# Computed volume per atom and net spin moment per atom of crystals of three elements

For 9 crystals of three elements we computed the volume per atom and net spin moment per atom at the PBE+U level in VASP. The results are given in the following table. We list the mean atomic mass for reference. It is taken from the formula rather than computed.

| crystal | mean atomic mass (u) | volume per atom (Å³) | net moment per atom (μB) |
|---|---|---|---|
| GdIn4Pt (Pmma) | 135.27 | 24.00 | 1.2 |
| EuAu5Si3 (Cmcm) | 135.67 | 20.17 | 0.0 |
| Fe2PbO3 (P2_1/m) | 61.15 | 17.30 | 0.0 |
| BaMnF5 (P2_12_12_1) | 41.04 | 15.87 | 0.6 |
| Sr2Mn3O5 (C2/m) | 42.00 | 14.18 | 0.0 |
| MnWO5 (P4/n) | 45.54 | 12.67 | 0.4 |
| Fe4O3F5 (Cmcm) | 30.53 | 11.67 | 0.1 |
| CrRuO4 (Pc) | 36.18 | 10.56 | 0.0 |
| MnZn6O8 (Fm-3m) | 38.35 | 10.16 | 0.2 |

For the volume per atom, the range runs from 10.16 Å³ for MnZn6O8 up to 24.00 Å³ for GdIn4Pt. Crystals with a larger volume per atom tend to have a higher mean atomic mass as well, though not in every case. The trend does not hold for BaMnF5 and MnWO5. The volume per atom is 15.87 Å³ for BaMnF5 and 12.67 Å³ for MnWO5, while the mean atomic mass is 41.04 u for BaMnF5, which is lower than the 45.54 u of MnWO5. If we take only the 6 crystals that contain oxygen, the mean volume per atom is 12.76 Å³. For the rest it is 20.01 Å³.